Calculated volumes per atom for crystals that contain nitrogen

For 8 crystals that contain nitrogen, we calculated the volumes per atom with r2SCAN, using VASP 6.6.1. The results are collected in the table that follows. Unlike the other columns, the mean atomic mass requires no calculation of the crystal. The formula alone fixes it.

```
crystal                   volume per atom (Å³)  mean atomic mass (u)
TaN (NiAs type)                           10.8                    97
W2N3 (Cm)                                 10.9                    82
BiN3 (Fm-3m)                              11.2                    63
LaGa3N4 (P3m1)                            13.6                    51
Ga4AsN3 (Amm2)                            14.0                    49
Ga4P3N (Amm2)                             17.9                    48
GaN (CsCl type)                            9.8                    42
NiNF3 (cubic perovskite)                  10.4                    26
```

The volume per atom ranges from 9.8 Å³ for GaN up to 17.9 Å³ for Ga4P3N. The mean atomic mass does not appear to follow the volume per atom in any clear way for this set of crystals. If we separate the 4 crystals that contain gallium from the rest, the mean volume per atom comes to 13.8 Å³ for that group and 10.8 Å³ for the others.